### Notes on maximum atomic spin moment and density of crystals of space group Ama2

I used VASP 6.6.1 with PBE to calculate the maximum atomic spin moment and density of the 8 crystals of space group Ama2 in this table.

```
crystal  max. spin moment of an atom (μB)  density (g/cm³)
HfMnZn                                0.8           10.872
MgMn2Ir                               3.5            8.993
Mn2FeSn                               1.9            8.570
Mn2FeGe                               1.7            8.292
VCu2Sn                                0.6            8.156
VFe2Sn                                2.2            8.050
MgCuO2                                0.6            3.944
MgCoO2                                2.5            3.802
```

The maximum atomic spin moment and the density do not appear to be related in any clear way here.